Using PBEsol in VASP, we computed the density of states near the Fermi level, distance to the site's neighbours and change in volume per atom of 8 hafnium-doped crystals that contain carbon. The table summarizes what came out.

| crystal | crystal structure | defect | DOS within 0.4 eV of the Fermi level (states/eV per atom) | mean distance to neighbours (Å) | change in volume (%) |
|---|---|---|---|---|---|
| Sc8CN3 | R-3m | Hf-doped, cell of 24 atoms | 0.7 | 2.18 | −0.34 |
| Zr4Al2CN | P-3m1 | Hf-doped, cell of 32 atoms | 0.4 | 2.21 | −0.30 |
| ZrTiCN | R3m | Hf-doped, cell of 28 atoms | 0.3 | 2.25 | −0.30 |
| ZrWC2 | R-3m | Hf-doped, cell of 28 atoms | 0.3 | 2.28 | −0.28 |
| Ti3NbAl2C2 | P3m1 | Hf-doped, cell of 32 atoms | 0.4 | 2.23 | 0.94 |
| TiTaAlC | P-3m1 | Hf-doped, cell of 32 atoms | 0.3 | 2.19 | 1.18 |
| TiTaC2 | P4/mmm | Hf-doped, cell of 32 atoms | 0.3 | 2.24 | 1.24 |
| TiVCN | R3m | Hf-doped, cell of 28 atoms | 0.4 | 2.17 | 1.96 |

The distance to the site's neighbours spans a range from 2.17 Å for Hf-doped TiVCN up to 2.28 Å for Hf-doped ZrWC2. In most rows, a higher density of states near the Fermi level is paired with a smaller distance to the site's neighbours. Treat this as a tendency, not a rule. When Hf-doped Ti3NbAl2C2 and Hf-doped TiTaAlC are compared, the tendency is reversed: Hf-doped Ti3NbAl2C2 has the higher density of states near the Fermi level, 0.4 states/eV per atom against 0.3 states/eV per atom, yet its distance to the site's neighbours is larger, 2.23 Å against 2.19 Å.